Listed below are density, lattice parameter a and band gap of 16 crystals of space group I4/m. Every value was calculated with LDA using GPAW.

| crystal | density (g/cm³) | a (Å) | band gap (eV) |
|---|---|---|---|
| TiAlBi2O6 | 8.823 | 5.3247 | 0.000 |
| Ca2ZnWO6 | 6.315 | 5.3638 | 2.921 |
| Ca2TaGaO6 | 6.301 | 5.3703 | 4.396 |
| Ca2TiSnO6 | 4.983 | 5.3914 | 3.378 |
| Sr2ZnWO6 | 7.255 | 5.4811 | 2.927 |
| Sr2TaGaO6 | 7.263 | 5.5010 | 4.227 |
| Sr2HfTiO6 | 6.716 | 5.5482 | 2.802 |
| TiSnPb2O6 | 9.117 | 5.5548 | 2.337 |
| HfTiPb2O6 | 9.765 | 5.5862 | 2.035 |
| ScAg4 | 9.576 | 6.4389 | 0.000 |
| TiAu4 | 16.989 | 6.4450 | 0.000 |
| ScAu4 | 16.327 | 6.4982 | 0.000 |
| Mg4Sc | 2.177 | 6.8294 | 0.000 |
| BaFe2S4 | 4.782 | 7.2726 | 0.000 |
| Sr4CaO5 | 4.970 | 7.9151 | 3.234 |
| Li2LuCl5 | 3.553 | 8.0730 | 4.595 |

Of the crystals in the table, Li2LuCl5 has the largest lattice parameter a, 8.0730 Å, and TiAlBi2O6 the smallest lattice parameter a, 5.3247 Å. Comparing the lattice parameter a with the density row by row gives no clear pattern.